The volumes per atom given here for 8 crystals of three elements were obtained by calculation, using PBE as implemented in the unnamed code. Unlike the other columns, the mean atomic mass was not calculated but taken from the formula of each crystal.

<table>
<tr><th>crystal</th><th>structure</th><th>volume per atom (Å³)</th><th>mean atomic mass (u)</th></tr>
<tr><td>Hg2TeSe</td><td>R3m</td><td>33.7</td><td>151.94</td></tr>
<tr><td>CsBiO2</td><td>C2/c</td><td>26.3</td><td>93.47</td></tr>
<tr><td>AlGa5P6</td><td>P31m</td><td>20.9</td><td>46.79</td></tr>
<tr><td>EuGd2O3</td><td>Imm2</td><td>19.9</td><td>85.74</td></tr>
<tr><td>Ta6FeNi</td><td>Pm-3</td><td>16.5</td><td>150.03</td></tr>
<tr><td>ZnCdO2</td><td>P-4m2</td><td>14.4</td><td>52.45</td></tr>
<tr><td>V2Si3C5</td><td>P3m1</td><td>10.9</td><td>24.62</td></tr>
<tr><td>Si3SnO8</td><td>Cmmm</td><td>9.1</td><td>27.58</td></tr>
</table>

The volume per atom ranges from 9.1 Å³ for Si3SnO8 to 33.7 Å³ for Hg2TeSe. In most cases, a crystal whose volume per atom is larger also has a mean atomic mass that is higher, although there are exceptions. AlGa5P6 and Ta6FeNi go against this tendency. The volume per atom of AlGa5P6 (20.9 Å³) is larger than that of Ta6FeNi (16.5 Å³), yet its mean atomic mass (46.79 u) is lower than the mean atomic mass of Ta6FeNi (150.03 u).